Films with (11-20) faces compared by surface energy and mean nearest-neighbour distance

This section collects surface energy and mean nearest-neighbour distance for 14 films with (11-20) faces. The values are results of PET-OMAD-S calculations carried out with UPET.

| crystal | crystal structure | film | surface energy (J/m²) | mean nearest-neighbour distance (Å) |
|---|---|---|---|---|
| YCoO3(11-20) | R-3c | 10.7 Å | 1.26 | 1.937 |
| GaInSbAs(11-20) | P3m1 | 4.4 Å | 0.34 | 2.515 |
| Ga2AsP(11-20) | P3m1 | 4.0 Å | 0.60 | 2.323 |
| Si3GeSnC3(11-20) | P3m1 | 5.0 Å | 1.31 | 1.928 |
| CdZnS2(11-20) | P3m1 | 5.9 Å | 0.40 | 2.324 |
| Pb2SeS(11-20) | R-3m | 4.2 Å | 0.26 | 2.732 |
| Li3GaIn(11-20) | R3m | 6.8 Å | 0.67 | 2.706 |
| Hf2SN2(11-20) | P6_3/mmc | 5.4 Å | 1.61 | 2.139 |
| AlBN2(11-20) | R3m | 7.1 Å | 1.35 | 1.594 |
| Ga3AlN4(11-20) | P3m1 | 4.8 Å | 2.01 | 1.858 |
| MgS2(11-20) | R-3m | 10.0 Å | 0.65 | 2.228 |
| AlBAsN(11-20) | R3m | 8.1 Å | 1.18 | 1.731 |
| CdPbTeSe(11-20) | R3m | 6.4 Å | 0.29 | 2.739 |
| GaAl3N4(11-20) | P3m1 | 6.3 Å | 2.19 | 1.834 |

The mean nearest-neighbour distance ranges from 1.594 Å for AlBN2(11-20) to 2.739 Å for CdPbTeSe(11-20). There is a general tendency for the mean nearest-neighbour distance to be smaller in crystals whose surface energy is higher. Against this trend, Hf2SN2(11-20) has a higher surface energy than AlBAsN(11-20) (1.61 J/m² versus 1.18 J/m²), and still the mean nearest-neighbour distance of Hf2SN2(11-20) is larger: 2.139 Å against 1.731 Å.